## Crystals that contain aluminium: band gaps

Below you'll find 13 crystals that contain aluminium with their band gaps. These are calculated values. The method was LDA, run in GPAW. The crystal structures had been relaxed beforehand with rev-vdW-DF2, a different method from the one used here. The mean atomic mass is simply taken from the composition.

| crystal | band gap (eV) | mean atomic mass (u) |
|---|---|---|
| AlSb2PTe5 (P-3m1) | 0.000 | 104 |
| AlB2Sb3 (Cmcm) | 0.000 | 69 |
| AlCuSe2 (Amm2) | 0.000 | 62 |
| Al2CuGeS5 (P3m1) | 0.000 | 39 |
| AlB3As2N2 (Pmm2) | 0.298 | 30 |
| AlInB2N4 (P-6m2) | 0.000 | 27 |
| Al2B4P3N3 (P3m1) | 0.000 | 19 |
| Al2B3PN4 (Cm) | 0.210 | 17 |
| AlBN2 (Pmma) | 2.329 | 16 |
| AlBN2 (P-62m) | 2.456 | 16 |
| Al3B5N8 (Pmm2) | 2.648 | 15 |
| AlB2N3 (P-6m2) | 2.710 | 15 |
| AlB5N6 (Amm2) | 2.181 | 14 |

9 crystals in the table contain nitrogen. Their mean band gap is 1.426 eV, against 0.000 eV for the others. Crystals with a larger band gap mostly have a lower mean atomic mass. It is a tendency, not a strict rule.

Compare AlB3As2N2 with Al2B4P3N3. AlB3As2N2 has the larger band gap of the two, 0.298 eV against 0.000 eV. Its mean atomic mass is still higher, 30 u against 19 u. AlBN2 (P-62m) and AlB5N6 also go against the tendency. With 2.456 eV against 2.181 eV, AlBN2 (P-62m) has the larger band gap. Its mean atomic mass of 16 u is still higher than the 14 u of AlB5N6.